Calculations with Quantum ESPRESSO 7.5 at the PBE level have now been completed for 8 crystals of three elements, and the table gives their band gaps. The crystal structures used here had been relaxed beforehand with PBEsol. Mean atomic masses were taken from the formulas, not from the calculations.

```
crystal   structure  band gap (eV)  mean atomic mass (u)
Sc5InN6        P2/m           0.54                    35
AgHF2          R-3m           1.59                    37
Sc2InN3        Immm           1.14                    41
CoNi3Si4         Pm           0.00                    43
CsCrCl3        C2/m           0.20                    58
NiPtSi4        R-3m           0.00                    61
LiCoTe2        R-3m           0.00                    80
Cs6Cl4O        R-3c           2.33                    87
```

No clear connection between band gap and mean atomic mass appears in these results.